This section reports the mean nearest-neighbour distance and density of 7 crystals of space group Cmmm. The values were computed at the PBEsol level using the unnamed code. The column of mean atomic masses is derived from the formula, not from the calculations.

| crystal | mean nearest-neighbour distance (Å) | mean atomic mass (u) | density (g/cm³) |
|---|---|---|---|
| TiNbCr2O8 | 1.93 | 31.1 | 5.0 |
| Ti2SiGe | 2.59 | 49.1 | 5.5 |
| SrCd2O3 | 2.22 | 60.1 | 6.3 |
| Sn3PbO8 | 2.08 | 57.6 | 7.6 |
| ZrHfTi2N4 | 2.19 | 52.7 | 8.3 |
| Lu3InN4 | 2.33 | 87.0 | 11.1 |
| Hf3NbN4 | 2.23 | 85.6 | 12.7 |

Crystals with a higher density tend to have a higher mean atomic mass as well. ZrHfTi2N4 and SrCd2O3 run against this tendency. ZrHfTi2N4 has the higher density (8.3 g/cm³ against 6.3 g/cm³), yet its mean atomic mass is lower (52.7 u against 60.1 u). The density of SrCd2O3 is lower than that of ZrHfTi2N4 despite its heavier atoms. The explanation lies in the volume per atom. For SrCd2O3 it is 15.9 Å³, and for ZrHfTi2N4 it is 10.6 Å³. Density is the mean atomic mass divided by this volume, so the larger volume of SrCd2O3 accounts for the difference.